### Maximum atomic spin moment and density of states near the Fermi level in crystals of space group C2/m, calculated values

Each row gives one of 9 crystals of space group C2/m, with the maximum atomic spin moment and density of states near the Fermi level calculated with PBEsol in the unnamed plane-wave code.

| crystal | max. spin moment of an atom (μB) | DOS within 0.2 eV of the Fermi level (states/eV per atom) |
|---|---|---|
| CoPt2Rh | 2.0 | 1.420 |
| CoAu2Rh | 1.9 | 1.248 |
| TaCo5 | 1.3 | 1.148 |
| Fe4Ni | 2.4 | 1.132 |
| MnFe5 | 2.1 | 1.114 |
| Al2CoRh | 0.6 | 0.768 |
| Mn2NiS4 | 1.0 | 0.718 |
| Co5Si3Ge2 | 0.6 | 0.562 |
| Hf3CrN4 | 0.9 | 0.259 |

In most cases, a crystal with a larger maximum atomic spin moment also has a higher density of states near the Fermi level. Compared with CoPt2Rh, Fe4Ni has the larger maximum atomic spin moment (2.4 μB against 2.0 μB) and still the lower density of states near the Fermi level (1.132 states/eV per atom against 1.420 states/eV per atom).